For 10 crystals of space group Pmm2, we calculated the band gaps with HSE03 in the unnamed code, and the results are collected below. The crystal structures were relaxed beforehand with PBEsol. Unlike the other columns, the mean atomic mass comes straight from the formula rather than from the calculations.

```
crystal     band gap (eV)  mean atomic mass (u)
Hf3SnO8             4.162                 65.18
Ba2HfTiO6           3.676                 59.70
CaZrTiPbO6          3.402                 48.24
HfTiPb2O6           3.398                 73.68
K2NbSbO6            2.017                 38.89
Zr4SeO7             1.835                 46.32
BPC2                0.771                 16.45
InCuSn2O6           0.000                 51.18
InAu6Sb             0.000                177.30
K2NbBiO6            0.000                 47.61
```

The mean band gap is 3.745 eV for the 3 crystals that contain hafnium and 1.146 eV for all the others. Knowing the band gap of a crystal in this table tells one little about its mean atomic mass.